# Band gap and volume per atom for a set of crystals that contain fluorine

This table gives the band gap and volume per atom for 14 crystals that contain fluorine. The values come from calculations with rev-vdW-DF2, done in Quantum ESPRESSO.

| crystal | structure | band gap (eV) | volume per atom (Å³) |
|---|---|---|---|
| NaF | rock salt | 6.114 | 12.748 |
| BaLiF3 | cubic perovskite | 6.687 | 12.783 |
| BeGeF4 | Pnma | 5.266 | 13.512 |
| KZnF3 | cubic perovskite | 3.684 | 13.570 |
| MgSiF6 | P4/mmm | 1.324 | 13.611 |
| GeF2 | rutile | 2.962 | 15.823 |
| GeF2 | Pnma | 4.161 | 16.025 |
| AuAsF4 | Cmmm | 0.504 | 16.622 |
| KCdF3 | cubic perovskite | 2.931 | 17.279 |
| SnF2 | P2_12_12_1 | 3.384 | 17.565 |
| HgF | rock salt | 0.000 | 17.877 |
| Ta2I2F11 | C2 | 0.000 | 18.309 |
| PTeF | P-6m2 | 0.000 | 19.023 |
| TlGeF3 | P2_1/m | 3.331 | 19.728 |

The volume per atom ranges from 12.748 Å³ for NaF to 19.728 Å³ for TlGeF3. Crystals with a larger band gap mostly have a smaller volume per atom. There are exceptions. SnF2 does not fit the pattern when set beside MgSiF6. Its band gap is larger (3.384 eV against 1.324 eV). Its volume per atom is larger (17.565 Å³ against 13.611 Å³).